Calculated values: effective electron mass, minimum direct gap and effective hole mass of crystals that contain bismuth

Listed here are the effective electron mass, minimum direct gap and effective hole mass of 6 crystals that contain bismuth. Each value was computed with LDA in SIESTA. The crystal structures used here were relaxed beforehand with PBE.

<table>
<tr><th>crystal</th><th>structure</th><th>electron mass (mₑ)</th><th>minimum direct gap (eV)</th><th>hole mass (mₑ)</th></tr>
<tr><td>TaSn2BiO6</td><td>Fm-3m</td><td>0.3</td><td>0.845</td><td>0.3</td></tr>
<tr><td>TaPb2BiO6</td><td>Fm-3m</td><td>0.3</td><td>1.084</td><td>0.3</td></tr>
<tr><td>KSn2BiO6</td><td>Amm2</td><td>0.3</td><td>1.337</td><td>1.6</td></tr>
<tr><td>Li2NbBiO6</td><td>R-3</td><td>0.8</td><td>1.404</td><td>2.2</td></tr>
<tr><td>Bi3AsO7</td><td>P-1</td><td>0.9</td><td>2.062</td><td>1.8</td></tr>
<tr><td>KZr2BiO6</td><td>C2/m</td><td>1.2</td><td>3.062</td><td>0.7</td></tr>
</table>

The minimum direct gap ranges from 0.845 eV for TaSn2BiO6 to 3.062 eV for KZr2BiO6. The minimum direct gap and the effective electron mass tend to go together. A larger minimum direct gap usually comes with a larger effective electron mass.

Not all of these crystals may be possible to make. The calculations do not show this. Some are known only on paper.